For 12 crystals that contain platinum, net spin moments per atom were computed with GPAW at the revPBE level and are collected below. Crystal structures were relaxed beforehand with PBE. Mean atomic masses follow directly from the chemical formulae and were not computed.

| crystal | structure | net moment per atom (μB) | mean atomic mass (u) |
|---|---|---|---|
| FePt3 | P4/mmm | 0.00 | 160 |
| Co2Ni2PtSi3 | Pm | 0.16 | 64 |
| Ni3Pt | Cu3Au type | 0.60 | 93 |
| FeNi6Pt | Fm-3m | 0.89 | 75 |
| MnFeNi9Pt | P4mm | 1.01 | 70 |
| MnAlPt2 | Heusler | 1.05 | 118 |
| FeCoPt2 | F-43m | 1.36 | 126 |
| MnCo2Pt | P4mm | 1.70 | 92 |
| Fe3Co3Pt2 | P-4m2 | 1.77 | 92 |
| Fe6PtGe | P4/mmm | 1.84 | 75 |
| Fe3Pt | Cu3Au type | 2.13 | 91 |
| Fe6CoPt | P4/mmm | 2.28 | 74 |

We find the smallest net spin moment per atom for FePt3, 0.00 μB, and the largest for Fe6CoPt, 2.28 μB. The tabulated values show no consistent link between net spin moment per atom and mean atomic mass. On average, net spin moment per atom is 0.67 μB for the 4 crystals that contain nickel and 1.52 μB for the rest.